Calculations with PBEsol in Quantum ESPRESSO give the minimum direct gap and mean nearest-neighbour distance of the 9 single layers that contain oxygen listed here.

| crystal | minimum direct gap (eV) | mean nearest-neighbour distance (Å) |
|---|---|---|
| ZnSn3O4 | 2.73 | 2.0832 |
| K2O | 0.86 | 2.6040 |
| TiGeO3 | 2.06 | 1.9188 |
| Cs2O | 1.42 | 2.8090 |
| Rb2O | 0.81 | 2.7223 |
| Sn3PbO4 | 2.75 | 2.1959 |
| Ge3Sb2O9 | 4.08 | 1.7824 |
| AlInO3 | 1.62 | 1.9647 |
| Na2O | 1.05 | 2.2850 |

Crystals with a larger mean nearest-neighbour distance tend to have a smaller minimum direct gap. Cs2O and K2O go against this tendency. The mean nearest-neighbour distance of Cs2O is larger (2.8090 Å against 2.6040 Å), while its minimum direct gap is larger: 1.42 eV against 0.86 eV. The mean nearest-neighbour distance ranges from 1.7824 Å for Ge3Sb2O9 to 2.8090 Å for Cs2O.